Electron affinity, ionisation energy and band gap across a set of films with (001) faces

For 6 films with (001) faces, we collect here the electron affinity, ionisation energy and band gap as calculated with LDA using VASP 6.6.1. The structures used here come from a prior relaxation with HSE06.

| crystal | crystal structure | film | electron affinity (eV) | ionisation energy (eV) | band gap (eV) |
|---|---|---|---|---|---|
| TlCl(001) | rock salt | 12.7 Å | 3.0 | 5.826 | 2.829 |
| GeN2(001) | Pa-3 | 4.7 Å | 4.2 | 5.472 | 1.246 |
| Bi2SO2(001) | Pnnm | 7.6 Å | 3.6 | 5.243 | 1.639 |
| RhSbS(001) | P2_13 | 12.0 Å | 4.9 | 5.091 | 0.239 |
| Sr5TeSe4(001) | I4/m | 12.6 Å | 2.8 | 4.769 | 2.005 |
| Ca2PN3(001) | Cmce | 11.2 Å | 2.0 | 4.448 | 2.493 |

The band gap spans from 0.239 eV for RhSbS(001) up to 2.829 eV for TlCl(001). Looking down the table, the crystals with a larger electron affinity mostly show a smaller band gap. Still, there are departures from the trend, such as TlCl(001) and Sr5TeSe4(001). Here TlCl(001) has the larger electron affinity, at 3.0 eV against 2.8 eV, while its band gap is larger, at 2.829 eV against 2.005 eV.